For 18 point defects in crystals that contain nitrogen, change in volume per atom and distance to the site's neighbours were calculated with SevenNet-0 using SevenNet 0.13.0. The results are given below.

```json
[
  {"crystal": "Si3N4", "crystal structure": "P6_3/m", "defect": "C-doped, cell of 42 atoms", "change in volume (%)": 0.71, "mean distance to neighbours (Å)": 1.748},
  {"crystal": "Si5Ge7N16", "crystal structure": "P1", "defect": "C-doped, cell of 28 atoms", "change in volume (%)": 1.29, "mean distance to neighbours (Å)": 1.825},
  {"crystal": "AlIn3N4", "crystal structure": "P3m1", "defect": "Ge-doped, cell of 32 atoms", "change in volume (%)": -1.97, "mean distance to neighbours (Å)": 1.925},
  {"crystal": "RbScCdN2", "crystal structure": "P-4m2", "defect": "25% Ti", "change in volume (%)": 2.39, "mean distance to neighbours (Å)": 2.034},
  {"crystal": "GaAl3N4", "crystal structure": "Pmc2_1", "defect": "In-doped, cell of 32 atoms", "change in volume (%)": 2.89, "mean distance to neighbours (Å)": 2.111},
  {"crystal": "Ti3CN2", "crystal structure": "P2_1/m", "defect": "25% B", "change in volume (%)": 2.75, "mean distance to neighbours (Å)": 2.177},
  {"crystal": "Sc2AlInN4", "crystal structure": "C2/m", "defect": "Ga-doped, cell of 32 atoms", "change in volume (%)": 0.79, "mean distance to neighbours (Å)": 2.211},
  {"crystal": "MoN", "crystal structure": "P6_3/mmc", "defect": "Nb-doped, cell of 32 atoms", "change in volume (%)": 0.37, "mean distance to neighbours (Å)": 2.211},
  {"crystal": "ZrHf3N4", "crystal structure": "Pm-3m", "defect": "Ti-doped, cell of 32 atoms", "change in volume (%)": -1.24, "mean distance to neighbours (Å)": 2.223},
  {"crystal": "TaWN2", "crystal structure": "Pmm2", "defect": "Hf-doped, cell of 32 atoms", "change in volume (%)": 0.27, "mean distance to neighbours (Å)": 2.230},
  {"crystal": "TiNb3N4", "crystal structure": "P-6m2", "defect": "25% C", "change in volume (%)": 1.41, "mean distance to neighbours (Å)": 2.242},
  {"crystal": "Sc7InN8", "crystal structure": "C2/m", "defect": "6.25% C", "change in volume (%)": 0.83, "mean distance to neighbours (Å)": 2.278},
  {"crystal": "Hf2CN", "crystal structure": "C2/m", "defect": "Mo-doped, cell of 32 atoms", "change in volume (%)": -0.73, "mean distance to neighbours (Å)": 2.303},
  {"crystal": "Hf3TiC2N2", "crystal structure": "P4mm", "defect": "S-doped, cell of 32 atoms", "change in volume (%)": 2.32, "mean distance to neighbours (Å)": 2.385},
  {"crystal": "Zr3CN2", "crystal structure": "I4/mmm", "defect": "10% O", "change in volume (%)": 0.10, "mean distance to neighbours (Å)": 2.397},
  {"crystal": "Sc2Al3GaN6", "crystal structure": "Amm2", "defect": "Si-doped, cell of 24 atoms", "change in volume (%)": 13.92, "mean distance to neighbours (Å)": 2.489},
  {"crystal": "Ti2GaN", "crystal structure": "P6_3/mmc", "defect": "Zn-doped, cell of 32 atoms", "change in volume (%)": -0.06, "mean distance to neighbours (Å)": 2.913},
  {"crystal": "Th2SeN2", "crystal structure": "I4/mmm", "defect": "Br-doped, cell of 25 atoms", "change in volume (%)": 0.84, "mean distance to neighbours (Å)": 3.786}
]
```

Sorting the entries by distance to the site's neighbours does not produce any clear trend in change in volume per atom. Br-doped Th2SeN2 has the largest distance to the site's neighbours, at 3.786 Å. C-doped Si3N4 has the smallest, at 1.748 Å.